Calculations with AM05 in VASP were carried out for 7 crystals of space group Fd-3m. The resulting band gap, mean nearest-neighbour distance and density are summarized in the table. Band gaps obtained with AM05 usually fall below the measured values.

\begin{tabular}{lrrr}
\hline
crystal & band gap (eV) & mean nearest-neighbour distance (Å) & density (g/cm³) \\
\hline
TiO2 & 3.28 & 1.807 & 1.82 \\
Ta2Pb2O7 & 1.59 & 2.085 & 9.65 \\
ScGaN2 & 1.27 & 2.161 & 5.75 \\
TiS2 & 0.00 & 2.407 & 3.30 \\
MgZnSe2 & 0.35 & 2.667 & 5.31 \\
LiAl & 0.00 & 2.740 & 1.78 \\
MgAl & 0.00 & 2.998 & 2.23 \\
\hline
\end{tabular}

In most cases, the mean nearest-neighbour distance is smaller where the band gap is larger. The tendency does not hold for MgZnSe2 and TiS2. With a band gap of 0.35 eV, MgZnSe2 exceeds TiS2 (0.00 eV), but its mean nearest-neighbour distance, 2.667 Å, is larger than that of TiS2, 2.407 Å.